**Crystals of space group I-42d that contain selenium: calculated minimum direct gaps**

Using HSE06 as implemented in VASP 6.6.1, we computed the minimum direct gaps of 7 crystals of space group I-42d that contain selenium. The table below summarizes these values. The calculations start from structures that had already been relaxed with r2SCAN. The mean atomic mass in the table is not a calculated result, but follows directly from the chemical formula.

```
crystal   mean atomic mass (u)  minimum direct gap (eV)
SnSe2                     92.2                    2.200
GeSe2                     76.9                    2.788
MgCdSe2                   73.7                    2.538
Be2SeS                    32.3                    3.718
AlAgSe2                   73.2                    2.320
CaLa2Se4                  90.5                    2.661
SiSe2                     62.0                    3.540
```

The values of the minimum direct gap span from 2.200 eV, found for SnSe2, to 3.718 eV, found for Be2SeS. In general, the minimum direct gap is smaller where the mean atomic mass is higher, although the trend is not strict. The trend does not hold for GeSe2 and AlAgSe2. Although the mean atomic mass of GeSe2, 76.9 u, is higher than that of AlAgSe2, 73.2 u, its minimum direct gap is larger, at 2.788 eV against 2.320 eV.